Here we look at 15 films with (100) faces. Their surface energy and electron affinity were calculated in VASP with PBE, and the table below shows the results.

```
crystal          crystal structure    film  surface energy (J/m²)  electron affinity (eV)
Li3PS4(100)                  I-42m   8.4 Å                    0.5                   3.835
MgZnF4(100)                   Cmmm  16.8 Å                    0.5                   4.632
Zn2CdSeS2(100)                Imm2   4.0 Å                    0.3                   3.519
CuAsS(100)                    Pnma  22.9 Å                    0.3                   4.302
VAlO4(100)                   I-4m2   7.4 Å                    0.1                   6.693
Si2SnC3(100)                  Imm2   9.7 Å                    2.3                   4.774
Ag2S(100)                     Cmcm   9.2 Å                    0.1                   3.924
NbAlO4(100)                   C2/m  11.7 Å                    1.4                   4.348
SnSiO4(100)                P-42_1m   6.8 Å                    0.8                   5.657
As2Te3(100)                   C2/m  13.9 Å                    0.0                   4.284
Zn2CdS3(100)                Cmc2_1  11.9 Å                    0.3                   4.097
SnO2(100)                      I-4  10.0 Å                    0.1                   6.146
AlGa2Sb2As(100)               Imm2   8.6 Å                    0.5                   4.180
Si2C(100)                     Imm2   8.1 Å                    1.6                   5.039
ZrO2(100)                 P4_2/nmc   9.0 Å                    1.3                   2.198
```

For this set of crystals, the electron affinity neither rises nor falls in any recognisable way with the surface energy. As for the surface energy, the two ends of the range are marked by Si2SnC3(100) with 2.3 J/m² and by As2Te3(100) with 0.0 J/m². If we split the table into the 3 crystals that contain silicon and the remaining ones, the mean surface energy is 1.6 J/m² for the first group and 0.5 J/m² for the second.